The volume per atom and density shown for the following 10 crystals that contain palladium were obtained by calculation, with PBEsol as the method and GPAW as the code. The mean atomic mass is not a result of the calculations. It follows directly from the formula.

| crystal | structure | volume per atom (Å³) | mean atomic mass (u) | density (g/cm³) |
|---|---|---|---|---|
| Pd4GeSn | P-6m2 | 15.572 | 102.8 | 10.966 |
| PdSeS | P2_12_12_1 | 19.848 | 72.5 | 6.064 |
| Co3PdSi4 | R3 | 11.443 | 49.4 | 7.175 |
| CuAgPdSn | F-43m | 15.901 | 99.1 | 10.353 |
| NiCu4PdSn2 | Pmm2 | 13.919 | 82.1 | 9.793 |
| LiGa2Pd | P4/mmm | 14.242 | 63.2 | 7.369 |
| Pd4SiGe | P-6 | 14.366 | 87.7 | 10.141 |
| Ni2PdPtGe4 | Pm | 14.560 | 88.7 | 10.113 |
| Sc2PdSnO6 | P-6m2 | 12.360 | 41.1 | 5.522 |
| AlPd6Bi | P4/mmm | 15.527 | 109.3 | 11.690 |

The volume per atom ranges from 11.443 Å³ for Co3PdSi4 to 19.848 Å³ for PdSeS. On the whole, the volume per atom and the mean atomic mass rise together: a larger volume per atom mostly goes with a higher mean atomic mass. Compare PdSeS with Ni2PdPtGe4: the volume per atom is 19.848 Å³ for PdSeS and 14.560 Å³ for Ni2PdPtGe4, so PdSeS has the larger volume per atom. Its mean atomic mass, however, is lower, 72.5 u against 88.7 u.